## Surface energy, work function, band gap and mean nearest-neighbour distance of films that contain lead

The table lists 10 films that contain lead with their surface energy, work function, band gap and mean nearest-neighbour distance. All values were calculated with PBEsol in the unnamed code.

| crystal | crystal structure | film | surface energy (J/m²) | work function (eV) | band gap (eV) | mean nearest-neighbour distance (Å) |
|---|---|---|---|---|---|---|
| Si4Ge6SnPb(010) | Cm | 12.2 Å | 1.07 | 4.71 | 0.000 | 2.4595 |
| Li4Ag2PbBi(11-20) | R3m | 9.4 Å | 0.61 | 4.00 | 0.000 | 2.7576 |
| ZnPdRuPb(110) | P4mm | 6.8 Å | 1.01 | 4.45 | 0.000 | 2.6178 |
| Si3Ge6SnPb2(10-10) | P31m | 12.4 Å | 0.58 | 3.99 | 0.000 | 2.4880 |
| PbTe(11-20) | NiAs type | 11.2 Å | 0.40 | 4.33 | 0.000 | 3.1367 |
| TaPbSe2(11-20) | P-6m2 | 3.4 Å | 0.90 | 4.49 | 0.000 | 2.6418 |
| FeRu2Pb(110) | Heusler | 4.4 Å | 1.37 | 4.45 | 0.000 | 2.5130 |
| MoPb2(0001) | P6_222 | 15.1 Å | 0.74 | 4.13 | 0.000 | 2.8613 |
| MgAu2Sn2Pb(11-20) | R3m | 4.6 Å | 0.66 | 4.04 | 0.000 | 2.7340 |
| SiGe3SnPb2C(010) | Amm2 | 20.7 Å | 0.81 | 4.41 | 0.000 | 2.3532 |

Of all the crystals here, FeRu2Pb(110) has the highest surface energy: 1.37 J/m². At the other end sits PbTe(11-20), with 0.40 J/m². Here surface energy and work function mostly rise together. A higher surface energy usually comes with a larger work function. Li4Ag2PbBi(11-20) is an exception. Its surface energy is higher than that of PbTe(11-20) (0.61 J/m² against 0.40 J/m²). Yet its work function is smaller: 4.00 eV against 4.33 eV.